A table of computed maximum atomic spin moment and volume per atom for crystals of space group Cmmm

Computed values of the maximum atomic spin moment and volume per atom are given for 11 crystals of space group Cmmm. We used PBE within VASP 6.6.1.

```json
[
  {"crystal": "Zn5Ni8B4", "max. spin moment of an atom (μB)": 0.00, "volume per atom (Å³)": 10.38},
  {"crystal": "TaCrS2O2", "max. spin moment of an atom (μB)": 2.69, "volume per atom (Å³)": 14.56},
  {"crystal": "Ni9PdPt2", "max. spin moment of an atom (μB)": 0.73, "volume per atom (Å³)": 12.17},
  {"crystal": "Zn3Fe8Cu2B4", "max. spin moment of an atom (μB)": 1.69, "volume per atom (Å³)": 10.30},
  {"crystal": "Y11In9Ni4", "max. spin moment of an atom (μB)": 0.00, "volume per atom (Å³)": 23.88},
  {"crystal": "Zr3VN4", "max. spin moment of an atom (μB)": 1.52, "volume per atom (Å³)": 11.47},
  {"crystal": "Cr3MoO8", "max. spin moment of an atom (μB)": 2.50, "volume per atom (Å³)": 10.25},
  {"crystal": "RuOs", "max. spin moment of an atom (μB)": 0.64, "volume per atom (Å³)": 14.61},
  {"crystal": "Mn2AlC2", "max. spin moment of an atom (μB)": 0.45, "volume per atom (Å³)": 9.09},
  {"crystal": "VCrS2O2", "max. spin moment of an atom (μB)": 2.53, "volume per atom (Å³)": 13.20},
  {"crystal": "Al6CoPt5", "max. spin moment of an atom (μB)": 0.80, "volume per atom (Å³)": 14.34}
]
```

A similar volume per atom does not imply a similar maximum atomic spin moment here. Zn5Ni8B4 and Zn3Fe8Cu2B4 have volumes per atom of 10.38 Å³ and 10.30 Å³ but maximum atomic spin moments of 0.00 μB and 1.69 μB. In this set, the maximum atomic spin moment does not follow the volume per atom in any clear way.